### A computational survey of band gap, volume per atom and shear modulus in crystals that contain scandium

This table lists 12 crystals that contain scandium together with their band gap, volume per atom and shear modulus, each computed with PBEsol as implemented in VASP.

```
crystal                     band gap (eV)  volume per atom (Å³)  shear modulus (GPa)
CsScBr3 (cubic perovskite)            0.0                 30.71                   17
Sc4AgRh3 (Im-3m)                      0.0                 16.90                   35
Sc2BiSb (P4/mmm)                      0.0                 25.36                   34
YSc3Ag4 (Im-3m)                       0.0                 20.28                   32
ScAl2Ni3 (P-3m1)                      0.0                 12.86                   65
Sc3TlB (Pm-3m)                        0.0                 19.91                   58
ScAlRh2 (P4/mmm)                      0.0                 14.57                   85
CsScBrCl2 (P4/mmm)                    0.0                 27.64                   20
Sc4InN5 (I4/m)                        0.9                 11.47                  142
Sc2InN3 (Immm)                        1.1                 11.67                  127
ScInN2 (Pmmn)                         1.7                 11.89                  114
ScTaO4 (I-4m2)                        2.7                 13.12                   55
```

The shear modulus and the volume per atom broadly move in opposite directions: where the former is higher, the latter is usually smaller. Comparing Sc2BiSb with YSc3Ag4 illustrates a departure from the trend. With a shear modulus of 34 GPa against 32 GPa, Sc2BiSb might be expected to follow the pattern, yet its volume per atom of 25.36 Å³ is larger than the 20.28 Å³ found for YSc3Ag4. Of the crystals considered, Sc4InN5 has the highest shear modulus, at 142 GPa, whereas CsScBr3 has the lowest, at 17 GPa.

The band gaps reported here, being obtained with PBEsol, are likely to be smaller than measured ones.